Crystals that contain magnesium compared by band gap and maximum zone-centre phonon frequency without LO shift

The table below lists the band gap and maximum zone-centre phonon frequency without LO shift of 19 crystals that contain magnesium, calculated with PBEsol in VASP 6.6.1.

```
crystal           structure  band gap (eV)  max. phonon at Γ, no LO shift (cm⁻¹)
LaMg              CsCl type            0.0                                   205
SrMg2In              P4/mmm            0.0                                   216
Mg3Cd3Sb4             P-42m            0.0                                   258
MgNb              CsCl type            0.0                                   303
CaMgSi               P4/nmm            0.0                                   314
MgTiS3                  R-3            0.8                                   355
Na2MgSe2               Ibam            2.1                                   355
LiMgSb               P4/nmm            0.0                                   368
Mg2ZnCdS4              R-3m            1.2                                   373
CaMg2BiN             P4/mmm            0.0                                   373
SrMg2N2               P-3m1            1.8                                   487
MgZn5O6                  C2            1.0                                   550
Mg2ZnCdO4            P4/mmm            0.2                                   563
Mg3AsH3               Pm-3m            1.9                                   601
Mg6CdO7              I4/mmm            1.4                                   672
MgHfO3     cubic perovskite            0.8                                   675
MgIn2GeN4               I-4            0.9                                   676
Mg2HfSiO6                R3            4.9                                   708
MgHfO3                  R3c            5.2                                   760
```

- The maximum zone-centre phonon frequency without LO shift mostly rises along with the band gap.
- Na2MgSe2 and MgHfO3 (cubic perovskite) go against this: Na2MgSe2 has a band gap of 2.1 eV and MgHfO3 (cubic perovskite) one of 0.8 eV, but the maximum zone-centre phonon frequency without LO shift is 355 cm⁻¹ for Na2MgSe2 and 675 cm⁻¹ for MgHfO3 (cubic perovskite), so that of Na2MgSe2 is lower.
- Splitting the table helps here: 3 crystals contain hafnium, with a mean maximum zone-centre phonon frequency without LO shift of 714 cm⁻¹, against 417 cm⁻¹ for the others.